# Crystals of space group P-3m1 compared by formation energy, density and mean nearest-neighbour distance

For 10 crystals of space group P-3m1, the table gives formation energy, density and mean nearest-neighbour distance. The values come from vdW-DF-C09 calculations that I run in SIESTA 5.4.2.

```
crystal,formation energy (eV/atom),density (g/cm³),mean nearest-neighbour distance (Å)
Sc2Zn2S5,-1.620,3.8,2.489
Zn2Ga2S5,-0.848,4.6,2.441
Mg3Bi2,-0.236,5.8,2.979
GaInCu2O4,-1.297,6.3,1.911
Sn3Te2Se,-0.402,6.3,3.100
FeNi2O3,-0.891,6.7,2.076
AlMoN2,-1.116,6.8,2.064
Ag2PbS2,-0.370,7.5,2.693
NiAg2PdSn4,-0.136,8.6,2.681
AlWN2,-1.010,10.7,2.068
```

- I see a tendency for the mean nearest-neighbour distance to be larger in crystals whose formation energy is higher.
- Against this tendency, NiAg2PdSn4 has a higher formation energy than Sn3Te2Se (−0.136 eV/atom against −0.402 eV/atom) and yet a smaller mean nearest-neighbour distance (2.681 Å against 3.100 Å).
- I find the same kind of exception when I compare AlWN2 with Sc2Zn2S5. With −1.010 eV/atom against −1.620 eV/atom, AlWN2 has the higher formation energy, and still its mean nearest-neighbour distance is smaller: 2.068 Å, where Sc2Zn2S5 gives 2.489 Å.
- The formation energy is highest for NiAg2PdSn4, at −0.136 eV/atom, and lowest for Sc2Zn2S5, at −1.620 eV/atom.